**Electron affinity, ionisation energy and minimum direct gap for films that contain oxygen**

This table holds calculated electron affinity, ionisation energy and minimum direct gap of 11 films that contain oxygen. Method: rSCAN, program: GPAW. Structures had been relaxed with PBEsol before these calculations.

| crystal | crystal structure | film | electron affinity (eV) | ionisation energy (eV) | minimum direct gap (eV) |
|---|---|---|---|---|---|
| Al2O3(100) | C2/m | 11.5 Å | 2.201 | 7.344 | 5.29 |
| Ga2O3(0001) | R-3c | 4.5 Å | 3.552 | 6.561 | 3.03 |
| Lu2O3(0001) | P-3m1 | 11.4 Å | 2.540 | 6.813 | 4.38 |
| Sc2GaInO6(10-10) | P-3m1 | 11.7 Å | 3.188 | 5.667 | 2.60 |
| GaInO3(0001) | R-3 | 18.8 Å | 4.243 | 6.562 | 2.32 |
| HfO2(100) | P4_2/nmc | 10.7 Å | 1.764 | 6.040 | 4.32 |
| AlGaO3(100) | C2/m | 5.8 Å | 3.448 | 7.272 | 3.82 |
| TiO2(100) | P4_2/mnm | 4.6 Å | 4.737 | 8.458 | 3.72 |
| GaInCu2O4(10-10) | P-3m1 | 10.9 Å | 4.521 | 5.152 | 1.02 |
| LiAlO2(001) | P4_12_12 | 9.4 Å | 2.197 | 6.685 | 4.49 |
| ZnO(001) | rock salt | 4.3 Å | 4.100 | 5.431 | 2.85 |

Crystals with a higher ionisation energy mostly have a larger minimum direct gap as well. Compare TiO2(100) and LiAlO2(001): the ionisation energy is higher for TiO2(100) (8.458 eV, against 6.685 eV), but the minimum direct gap is smaller (3.72 eV, against 4.49 eV). Among the 3 crystals that contain indium, the mean ionisation energy is 5.794 eV. Among the others it is 6.825 eV. With almost equal ionisation energy (6.562 eV and 6.685 eV), GaInO3(0001) and LiAlO2(001) still differ in minimum direct gap, at 2.32 eV and 4.49 eV.